### Crystals of space group Ama2: calculated densities

The following table summarises densities for 14 crystals of space group Ama2. The values were computed in SevenNet at the SevenNet-0 level. The mean atomic mass follows directly from the formula of each crystal and is not a calculated result.

| crystal | density (g/cm³) | mean atomic mass (u) |
|---|---|---|
| CuGeP2 | 4.3 | 50 |
| NbV2Pt | 10.6 | 97 |
| MgZnSn2As4 | 4.7 | 78 |
| ReW2Mo | 16.8 | 162 |
| LiHS | 1.4 | 13 |
| SiGe | 3.8 | 50 |
| Ni2CuSn | 9.4 | 75 |
| Mn2FeGe | 8.4 | 60 |
| Cr2PtW | 14.3 | 121 |
| SiSn | 4.4 | 73 |
| CuAgHgSnSe4 | 6.1 | 101 |
| AlGaIn2N4 | 5.9 | 48 |
| Zn2AlCuTe4 | 5.3 | 91 |
| Nb2VNi | 8.0 | 74 |

At the ends of the range of the density stand ReW2Mo (16.8 g/cm³) and LiHS (1.4 g/cm³). Crystals with a higher density tend to have a higher mean atomic mass as well, though not without exceptions. The tendency does not hold for Mn2FeGe compared with MgZnSn2As4. With density values of 8.4 g/cm³ and 4.7 g/cm³, their mean atomic masses are 60 u and 78 u, so the mean atomic mass of Mn2FeGe is lower. The volume per atom is 27.560 Å³ for MgZnSn2As4 and 11.796 Å³ for Mn2FeGe. This difference is why MgZnSn2As4 is less dense although its atoms are heavier: density is mean atomic mass divided by volume per atom.

Some of the crystals considered exist only on paper. Calculations of this kind do not settle whether all of them can be made.